This step of the workflow collects the maximum zone-centre phonon frequency without LO shift and density of 7 crystals of space group P6_3mc, each calculated with SevenNet-l3i5 using SevenNet 0.13.0.

```
crystal  max. phonon at Γ, no LO shift (cm⁻¹)  density (g/cm³)
ZnSe                                   214.24             5.06
ZnS                                    311.32             3.99
VAlO4                                 1022.27             1.81
TaSiC2                                 741.54             7.81
ZnO                                    527.85             5.45
ZnTe                                   177.18             5.41
SiSnC2                                 863.26             5.36
```

The maximum zone-centre phonon frequency without LO shift ranges from 177.18 cm⁻¹ for ZnTe to 1022.27 cm⁻¹ for VAlO4. Knowing the maximum zone-centre phonon frequency without LO shift of a crystal in this set says little about its density. Taken together, the 4 crystals in the table that contain zinc have a mean maximum zone-centre phonon frequency without LO shift of 307.65 cm⁻¹. For the other crystals, the mean is 875.69 cm⁻¹.